## Volume per atom and band gap computed for crystals of four elements

For 6 crystals of four elements we compute the volume per atom and band gap with PBEsol, using Quantum ESPRESSO, and collect the results in the table below. Unlike the other columns, the mean atomic mass requires no calculation, since the formula determines it.

| crystal | structure | volume per atom (Å³) | band gap (eV) | mean atomic mass (u) |
|---|---|---|---|---|
| Sr2FeMoO6 | Fm-3m | 12.12 | 0.000 | 42.30 |
| HfTi2NbSi8 | Amm2 | 14.58 | 0.000 | 49.32 |
| Al2Ga3Sb3N2 | Imm2 | 20.05 | 0.000 | 65.64 |
| AlGa2InP4 | C2 | 21.37 | 1.535 | 50.64 |
| Hf2SiGeO8 | P3m1 | 23.43 | 3.787 | 48.81 |
| Cs3RbPb4Br12 | Pm | 36.10 | 2.734 | 113.59 |

Crystals with a larger band gap mostly have a larger volume per atom as well. One exception concerns Hf2SiGeO8 and Cs3RbPb4Br12: Hf2SiGeO8 has the larger band gap, 3.787 eV compared with 2.734 eV, but its volume per atom, 23.43 Å³, is smaller than the 36.10 Å³ of Cs3RbPb4Br12. Measured band gaps usually exceed those that PBEsol gives.